### Crystals of space group R3m and their elastic constant C44, transverse speed of sound and density

The table lists 17 crystals of space group R3m together with their elastic constant C44, transverse speed of sound and density, as calculated with LDA in CP2K.

<table>
<tr><th>crystal</th><th>C44 (GPa)</th><th>transverse speed of sound (km/s)</th><th>density (g/cm³)</th></tr>
<tr><td>Al2PN</td><td>54</td><td>4.612</td><td>2.8</td></tr>
<tr><td>Si6SnC</td><td>58</td><td>4.292</td><td>3.4</td></tr>
<tr><td>GaBP2</td><td>76</td><td>4.657</td><td>3.9</td></tr>
<tr><td>Al4Sb3As</td><td>30</td><td>2.834</td><td>4.2</td></tr>
<tr><td>Al3GaSbAs3</td><td>35</td><td>3.023</td><td>4.3</td></tr>
<tr><td>Si5Ge3Sn2</td><td>34</td><td>2.865</td><td>4.4</td></tr>
<tr><td>InBP2</td><td>43</td><td>3.159</td><td>4.4</td></tr>
<tr><td>SiGe9</td><td>52</td><td>3.301</td><td>5.2</td></tr>
<tr><td>Zn2TeS</td><td>25</td><td>2.382</td><td>5.3</td></tr>
<tr><td>CdTe</td><td>13</td><td>1.588</td><td>5.9</td></tr>
<tr><td>Ge5Sn2C</td><td>45</td><td>2.895</td><td>5.9</td></tr>
<tr><td>Ge4Te3Se</td><td>43</td><td>2.288</td><td>6.2</td></tr>
<tr><td>GeSnTeSe</td><td>40</td><td>2.198</td><td>6.4</td></tr>
<tr><td>Cd4HgTe5</td><td>13</td><td>1.542</td><td>6.4</td></tr>
<tr><td>ZnHgSeS</td><td>20</td><td>1.771</td><td>6.7</td></tr>
<tr><td>HgZnTe2</td><td>17</td><td>1.636</td><td>7.1</td></tr>
<tr><td>CdPbSeS</td><td>20</td><td>1.694</td><td>7.6</td></tr>
</table>

The transverse speed of sound ranges from 1.542 km/s for Cd4HgTe5 up to 4.657 km/s for GaBP2. Where the elastic constant C44 is higher, the transverse speed of sound is usually higher too. The trend does not hold for Ge4Te3Se compared with Si5Ge3Sn2. With 43 GPa against 34 GPa, Ge4Te3Se has the higher elastic constant C44, but its transverse speed of sound of 2.288 km/s is lower than that of Si5Ge3Sn2, which is 2.865 km/s.